We consider here 13 crystals with the bcc structure, whose density and volume per atom were computed with r2SCAN in VASP and are listed in the table that follows.

| crystal | density (g/cm³) | volume per atom (Å³) |
|---|---|---|
| I | 5.88 | 35.9 |
| Lu | 9.79 | 29.7 |
| Sb | 7.46 | 27.1 |
| C | 2.93 | 6.8 |
| Al | 2.78 | 16.1 |
| La | 5.98 | 38.6 |
| Cu | 9.15 | 11.5 |
| Te | 7.40 | 28.6 |
| Ba | 3.45 | 66.2 |
| Rb | 1.48 | 95.7 |
| Be | 1.91 | 7.8 |
| Mg | 1.80 | 22.4 |
| Au | 18.48 | 17.7 |

No crystal in the table exceeds Rb in volume per atom (95.7 Å³), and none falls below C (6.8 Å³). One looks in vain here for a systematic link between the volume per atom and the density. In g/cm³, the density is 1.6605 times the ratio of the mean atomic mass in u to the volume per atom in Å³.